The table lists outward shift of the neighbours, defect formation energy and density of states near the Fermi level for 6 point defects in crystals that contain zinc, all calculated with PBE in GPAW.

```
crystal    crystal structure                                       defect  mean outward shift of neighbours (Å)  defect formation energy (eV)  DOS within 0.4 eV of the Fermi level (states/eV per atom)
CaZn2BiAs               P3m1   Zn vacancy (4-fold site), cell of 29 atoms                                 -0.24                         0.264                                                       0.17
Li2ZnSi3                P3m1  Li vacancy (10-fold site), cell of 23 atoms                                 -0.04                         0.811                                                       0.16
Li2Zn                    R3m   Li vacancy (site 2 of 2), cell of 26 atoms                                 -0.03                         0.553                                                       0.39
TiZnGa2               P4/mmm          Zn-on-Ti antisite, cell of 32 atoms                                 -0.01                         2.579                                                       0.40
Zr4ZnGeC2              P-6m2                  C vacancy, cell of 31 atoms                                  0.06                         2.869                                                       0.56
Y2ZnRh                P4/mmm           Y-on-Zn antisite, cell of 32 atoms                                  0.13                         2.090                                                       0.76
```

In most pairs of crystals, the one with the larger outward shift of the neighbours also had the higher density of states near the Fermi level. The comparison of the Li vacancy in Li2ZnSi3 with the Zn vacancy in CaZn2BiAs ran the other way. With -0.04 Å against -0.24 Å, the Li vacancy in Li2ZnSi3 had the larger outward shift of the neighbours, yet its density of states near the Fermi level of 0.16 states/eV per atom was lower than the 0.17 states/eV per atom of the Zn vacancy in CaZn2BiAs.

Defect energies are for neutral defects, with atoms taken from or given to the pure elements.